Calculated band gap and formation energy of crystals of space group R3

This table covers 19 crystals of space group R3. The band gap and formation energy shown for each were calculated with PBEsol, with VASP as the code.

| crystal | band gap (eV) | formation energy (eV/atom) |
|---|---|---|
| LaYSc2O6 | 4.097 | -3.49 |
| LaAl2GaO6 | 3.914 | -2.85 |
| Li2TiWO6 | 3.595 | -2.55 |
| NaLiMoSnO6 | 2.295 | -1.94 |
| VCd2BO6 | 2.120 | -1.83 |
| NaNb2AgO6 | 1.928 | -2.27 |
| Ce2SnPbO6 | 1.221 | -2.45 |
| AlIn3S6 | 0.933 | -0.69 |
| Mn3WO6 | 0.643 | -1.73 |
| AlCuSn2O6 | 0.000 | -1.75 |
| MnAl3O6 | 0.000 | -2.72 |
| SrSiP | 0.000 | -0.48 |
| Zn2HgO3 | 0.000 | -1.03 |
| Ti2Al9NiPt3 | 0.000 | -0.54 |
| Al4Co3Ni | 0.000 | -0.49 |
| Ni4P3S5 | 0.000 | -0.44 |
| Ni3IrSi4 | 0.000 | -0.56 |
| Ru4SiC3 | 0.000 | 0.40 |
| TiCo2SnO6 | 0.000 | -1.68 |

Crystals with a higher formation energy tend to have a smaller band gap, though not in every case. For AlIn3S6 against MnAl3O6 it works the other way: the higher formation energy belongs to AlIn3S6 (-0.69 eV/atom against -2.72 eV/atom), but the band gap of AlIn3S6 is larger (0.933 eV against 0.000 eV).